Listed below are 6 crystals of space group P-31m with their formation energy and elastic constant C12, as calculated with MACE-MPA-0+D3(BJ) in MACE 0.3.16.

```
crystal     formation energy (eV/atom)  C12 (GPa)
GeBiTe3                         −0.157      18.99
SiBiTe3                         −0.183      20.38
GeSn2Se6                        −0.330      33.54
YSiTe3                          −0.745      13.90
BaCaSb4O12                      −2.167     100.71
GaSiO3                          −2.470     109.05
```

The elastic constant C12 ranged from 13.90 GPa for YSiTe3 to 109.05 GPa for GaSiO3. A higher elastic constant C12 mostly went together with a lower formation energy. Not every crystal followed this tendency. SiBiTe3, with an elastic constant C12 of 20.38 GPa, had a higher elastic constant C12 than YSiTe3 (13.90 GPa), yet its formation energy of −0.183 eV/atom was higher than the −0.745 eV/atom of YSiTe3.